The following entries cover 7 crystals of space group P3m1. Their density of states near the Fermi level, formation energy and degree of spin polarisation near the Fermi level are calculated values, obtained with PBE+D3(BJ) in GPAW.

| crystal | DOS within 0.2 eV of the Fermi level (states/eV per atom) | formation energy (eV/atom) | degree of spin polarisation (%) |
|---|---|---|---|
| VPtSe2S2 | 0.483 | -0.5599 | 68 |
| ZrVSe2S2 | 0.350 | -1.1117 | 64 |
| VSbSe4 | 0.580 | -0.3344 | 42 |
| NaTiWO4 | 0.433 | -2.0989 | 40 |
| Ti2VTe3Se3 | 0.492 | -0.7695 | 17 |
| TiReSe3S | 0.630 | -0.6277 | 11 |
| ScVSe2S2 | 0.367 | -0.9858 | 10 |

- No crystal in the table exceeds the formation energy of VSbSe4, which is -0.3344 eV/atom, and none falls below that of NaTiWO4, which is -2.0989 eV/atom.
- On the whole, the formation energy is higher where the density of states near the Fermi level is higher.
- Compared with ZrVSe2S2, NaTiWO4 has the higher density of states near the Fermi level (0.433 states/eV per atom against 0.350 states/eV per atom) and yet the lower formation energy (-2.0989 eV/atom against -1.1117 eV/atom).